Table of density and volume per atom for crystals of three elements

Below are the density and volume per atom of 12 crystals of three elements. The calculations used PBEsol+U as implemented in SIESTA. The column for mean atomic mass comes from the formula, not from the calculations.

```
crystal                    mean atomic mass (u)  density (g/cm³)  volume per atom (Å³)
AuReO4 (I4_1/a)                           74.53              9.3                13.346
PbTiO3 (R3m)                              60.61              8.2                12.316
TaSbO5 (Pmmm)                             54.67              6.5                14.063
CuReO4 (Fd-3m)                            52.29              6.4                13.583
SrSnO3 (I4/mcm)                           50.87              6.3                13.498
BaCu2O2 (I4_1/amd)                        59.28              6.1                16.211
TaNbO5 (Cm)                               50.55              6.1                13.834
TaNbO5 (Pmn2_1)                           50.55              6.1                13.854
SrTiO3 (cubic perovskite)                 36.70              5.0                12.096
ZrTiO4 (Pmma)                             33.85              4.3                12.970
ZrSi2O6 (C222)                            27.04              2.6                17.122
TiSi3O8 (R3m)                             21.68              1.9                19.124
```

The density is highest for AuReO4, at 9.3 g/cm³, and lowest for TiSi3O8, at 1.9 g/cm³. Crystals with a higher mean atomic mass mostly have a higher density as well. BaCu2O2 and CuReO4 go against this tendency. BaCu2O2 has the higher mean atomic mass (59.28 u against 52.29 u), yet its density is lower: 6.1 g/cm³ against 6.4 g/cm³. The volume per atom is 16.211 Å³ for BaCu2O2 and 13.583 Å³ for CuReO4. This difference more than makes up for the heavier atoms of BaCu2O2, which is why BaCu2O2 has the lower density.